Listed below are 11 point defects in crystals that contain hafnium together with their change in volume per atom and distance to the site's neighbours. Each value comes from a calculation with PET-OMAD-S in UPET 0.3.1.

```
crystal     crystal structure                                                               defect  change in volume (%)  mean distance to neighbours (Å)
HfSnSe2S2                  Cm                                                               25% Cl                 2.386                           2.7449
Hf6C5                    C2/m                                                             6.67% Cl                 1.657                           2.4673
HfTiGa2As2                 C2                                           Zr-doped, cell of 36 atoms                 1.019                           2.8743
HfTiSi2                    Cm                                                             12.5% Ge                 0.864                           2.6504
HfReSi                  P-62m                                                             16.7% Ga                 0.687                           2.6988
Hf2TiIrSi4                 Pm                                                               25% Zr                 0.517                           2.6539
HfWN                     P31m                                                              11.1% C                 0.371                           2.1704
Hf2MoC3                P6_3mc                                                              16.7% N                −0.626                           2.0907
CaHfAs2                  R-3m  W-doped, −0.5% biaxial strain in the (0001) plane, cell of 28 atoms                −0.657                           2.6160
HfMoN2                  P-6m2                                                              11.1% V                −0.712                           2.1263
ZrHf2N2                  R-3m                                                               25% Ti                −1.812                           2.2085
```

The change in volume per atom ranges from −1.812 % for ZrHf2N2 with 25% Ti to 2.386 % for HfSnSe2S2 with 25% Cl. The change in volume per atom and the distance to the site's neighbours mostly move in the same direction. A crystal with a larger change in volume per atom usually also has a larger distance to the site's neighbours. Comparing Hf6C5 with 6.67% Cl with HfReSi with 16.7% Ga shows an exception. The change in volume per atom of Hf6C5 with 6.67% Cl is larger (1.657 % against 0.687 %), while its distance to the site's neighbours is smaller (2.4673 Å against 2.6988 Å). Taking the 3 crystals that contain nitrogen as one group, their mean change in volume per atom is −0.718 %. The remaining crystals have a mean of 0.731 %.